Calculated change in volume per atom and distance to the site's neighbours of point defects in crystals that contain indium

We report calculated change in volume per atom and distance to the site's neighbours for 8 point defects in crystals that contain indium. Calculations used PET-OMAD-S in UPET.

| crystal | crystal structure | defect | change in volume (%) | mean distance to neighbours (Å) |
|---|---|---|---|---|
| In3Cd5 | P3m1 | 20% Mg | 0.303 | 3.1075 |
| Nb3In | Pm-3n | Cd-doped, cell of 32 atoms | −0.204 | 2.9342 |
| CuInS2 | I-42d | Ca-doped, cell of 32 atoms | 0.964 | 2.6357 |
| AlIn3Sb2As2 | C2 | 12.5% Si | −1.440 | 2.5579 |
| Ga2InAsP2 | P3m1 | 25% Si | 1.294 | 2.4930 |
| Al3In2AsP4 | Imm2 | 12.5% Si | 1.182 | 2.4867 |
| YScInN3 | P3m1 | La-doped, cell of 36 atoms | 1.465 | 2.4677 |
| Ga3InN4 | P3m1 | 8.33% Sn | 2.190 | 2.0782 |

In most cases the distance to the site's neighbours is smaller where the change in volume per atom is larger. In3Cd5 with 20% Mg deviates from this trend: its change in volume per atom (0.303 %) exceeds that of AlIn3Sb2As2 with 12.5% Si (−1.440 %), yet its distance to the site's neighbours (3.1075 Å) is larger than that of AlIn3Sb2As2 with 12.5% Si (2.5579 Å). In3Cd5 with 20% Mg has the largest distance to the site's neighbours in the table (3.1075 Å), and Ga3InN4 with 8.33% Sn has the smallest distance to the site's neighbours (2.0782 Å).